## Calculated values for crystals that contain nitrogen, band gap and maximum zone-centre phonon frequency without LO shift

Using LDA in CP2K, we computed the band gap and maximum zone-centre phonon frequency without LO shift of 9 crystals that contain nitrogen. The table summarizes what came out. Band gaps from LDA usually come out below the measured ones.

| crystal | structure | band gap (eV) | max. phonon at Γ, no LO shift (cm⁻¹) |
|---|---|---|---|
| InB2N3 | P6_3/mcm | 2.3 | 1193 |
| Ga4AsN3 | P-43m | 0.0 | 536 |
| Al2GaInN4 | P-4m2 | 1.9 | 775 |
| AlB2N3 | P6_3/mcm | 2.9 | 1244 |
| In4AsN3 | P-43m | 0.0 | 483 |
| BN | Fmm2 | 3.3 | 1395 |
| TiAl3N4 | P-43m | 0.0 | 718 |
| Ge3N4 | P6_3/m | 2.8 | 913 |
| YInN2 | P-4m2 | 0.6 | 576 |

The highest maximum zone-centre phonon frequency without LO shift in the table belongs to BN, and the lowest maximum zone-centre phonon frequency without LO shift belongs to In4AsN3. In most rows, a larger band gap is paired with a higher maximum zone-centre phonon frequency without LO shift. Treat this as a tendency, not a rule. Ge3N4 and InB2N3 go against this tendency. The band gap of Ge3N4 (2.8 eV) is larger than that of InB2N3 (2.3 eV), yet its maximum zone-centre phonon frequency without LO shift (913 cm⁻¹) is lower than the maximum zone-centre phonon frequency without LO shift of InB2N3 (1193 cm⁻¹). The mean maximum zone-centre phonon frequency without LO shift is 1277 cm⁻¹ among the 3 crystals that contain boron and 667 cm⁻¹ among those that do not.